Crystals that contain oxygen: formation energy and band gap

Here are formation energy and band gap for 9 crystals that contain oxygen. The calculations used vdW-DF-C09 and were carried out in SIESTA. The mean atomic mass follows directly from the formula of each crystal.

```json
[
  {"crystal": "BaTiO3", "structure": "R3m", "mean atomic mass (u)": 47, "formation energy (eV/atom)": -3.63, "band gap (eV)": 2.166},
  {"crystal": "Hf2Al2O7", "structure": "C2/m", "mean atomic mass (u)": 48, "formation energy (eV/atom)": -3.24, "band gap (eV)": 3.230},
  {"crystal": "BaTiAl2O6", "structure": "P4/mmm", "mean atomic mass (u)": 34, "formation energy (eV/atom)": -2.92, "band gap (eV)": 0.403},
  {"crystal": "WMoO4", "structure": "P-6m2", "mean atomic mass (u)": 57, "formation energy (eV/atom)": -2.19, "band gap (eV)": 0.510},
  {"crystal": "Re3MoO12", "structure": "P4/mmm", "mean atomic mass (u)": 53, "formation energy (eV/atom)": -1.97, "band gap (eV)": 0.000},
  {"crystal": "ScInCu2O4", "structure": "P2/m", "mean atomic mass (u)": 44, "formation energy (eV/atom)": -1.87, "band gap (eV)": 1.331},
  {"crystal": "Ba2CuSb2O6", "structure": "I4/mmm", "mean atomic mass (u)": 62, "formation energy (eV/atom)": -1.79, "band gap (eV)": 0.000},
  {"crystal": "Sr3SiO", "structure": "Pm-3m", "mean atomic mass (u)": 61, "formation energy (eV/atom)": -1.60, "band gap (eV)": 0.000},
  {"crystal": "OsO2", "structure": "rutile", "mean atomic mass (u)": 74, "formation energy (eV/atom)": -1.16, "band gap (eV)": 0.000}
]
```

Where the formation energy is higher, the band gap is usually smaller. ScInCu2O4 and BaTiAl2O6 run against this tendency. The formation energy of ScInCu2O4 is higher, at -1.87 eV/atom against -2.92 eV/atom. Yet its band gap is larger, at 1.331 eV against 0.403 eV.